Data memo: band gap and mean nearest-neighbour distance of sheets that contain tungsten

Scope: 10 sheets that contain tungsten. Quantities: band gap and mean nearest-neighbour distance. Method: rev-vdW-DF2, run in CP2K.

| crystal | form | band gap (eV) | mean nearest-neighbour distance (Å) |
|---|---|---|---|
| WTe2 | turned 180°, Te over W | 1.0 | 2.76 |
| ReWTe3S | single layer | 0.0 | 2.56 |
| WMo3Te7Se | single layer | 0.0 | 2.74 |
| TaWSeS3 | single layer | 0.0 | 2.45 |
| WSnS4 | single layer | 0.0 | 2.46 |
| ReWSn2S8 | single layer | 0.0 | 2.44 |
| WMoSeS3 | single layer | 1.6 | 2.43 |
| WS2 | 4 layers | 1.1 | 2.42 |
| ReW2MoS8 | single layer | 0.0 | 2.41 |
| NbW2SeS5 | single layer | 0.0 | 2.43 |

WTe2 has the largest mean nearest-neighbour distance in the table, 2.76 Å, and ReW2MoS8 the smallest, 2.41 Å. In this table, the band gap and the mean nearest-neighbour distance show no clear relation.